What follows is a table of 8 crystals of three elements. The minimum optical phonon frequency and volume per atom in it were calculated at the PBEsol level with VASP 6.6.1.

```
crystal            min. optical phonon at Γ (cm⁻¹)  volume per atom (Å³)
SrZn2Ge2 (I4/mmm)                            −48.1                 19.87
Cs2PtGe2 (P-3m1)                              12.5                 44.39
Cu3SbTe4 (Pm-3m)                              30.2                 22.93
GeSn2C (P-4m2)                                70.1                 21.64
ScCdAg2 (Heusler)                             96.4                 18.38
TiAl2W (Cmmm)                                104.4                 15.26
HfMoSi (Ima2)                                122.9                 16.02
MgZn3O4 (I-42m)                              135.2                 11.84
```

Looking down the columns, crystals with a higher minimum optical phonon frequency usually show a smaller volume per atom. Cu3SbTe4 and SrZn2Ge2 go against the trend. The minimum optical phonon frequency is higher for Cu3SbTe4 (30.2 cm⁻¹ versus −48.1 cm⁻¹), but the volume per atom of Cu3SbTe4 (22.93 Å³) is larger than that of SrZn2Ge2 (19.87 Å³).

If you sort by minimum optical phonon frequency, MgZn3O4 comes out on top with 135.2 cm⁻¹ and SrZn2Ge2 at the bottom with −48.1 cm⁻¹. Averaged over the 3 crystals that contain germanium, the minimum optical phonon frequency comes to 11.5 cm⁻¹, compared with 97.8 cm⁻¹ for the remaining ones. The phonon frequencies are listed below. Where a value is negative, it stands for an imaginary frequency, which tells us that the structure is not stable in the form given here.